# Elastic constant C12, elastic constant C33 and longitudinal speed of sound across crystals that contain aluminium

Below, 13 crystals that contain aluminium are compared by their elastic constant C12, elastic constant C33 and longitudinal speed of sound. Every entry is a calculated result, obtained with CHGNet 0.3.0 in the chgnet package.

| crystal | structure | C12 (GPa) | C33 (GPa) | longitudinal speed of sound (km/s) |
|---|---|---|---|---|
| InAlSb2 | P3m1 | 27 | 43.3 | 2.6 |
| GaAlSb2 | P-4m2 | 39 | 45.3 | 3.2 |
| Al2BAs3 | P3m1 | 52 | 109.7 | 4.4 |
| GaAlP2 | P-4m2 | 55 | 85.4 | 5.6 |
| AlP | wurtzite | 84 | 99.2 | 6.4 |
| AlIn3N4 | R3m | 84 | 217.6 | 4.9 |
| InAlN2 | P3m1 | 117 | 284.7 | 6.7 |
| AlFeO3 | R3c | 120 | 245.4 | 7.5 |
| SrTiAl2O6 | P4/mmm | 122 | 389.0 | 8.4 |
| La3Al2FeO9 | P4/mmm | 131 | 277.6 | 6.7 |
| La2ScAlO6 | P4/mmm | 139 | 287.2 | 6.8 |
| Al2MoO6 | P4_2/mnm | 142 | 367.6 | 8.1 |
| AlNi | CsCl type | 155 | 180.7 | 5.7 |

The elastic constant C12 ranges from 27 GPa for InAlSb2 to 155 GPa for AlNi. A higher elastic constant C33 usually goes together with a higher elastic constant C12 in this table. InAlN2 and AlNi run against this tendency. InAlN2 has the higher elastic constant C33 (284.7 GPa against 180.7 GPa), yet its elastic constant C12 is lower (117 GPa against 155 GPa).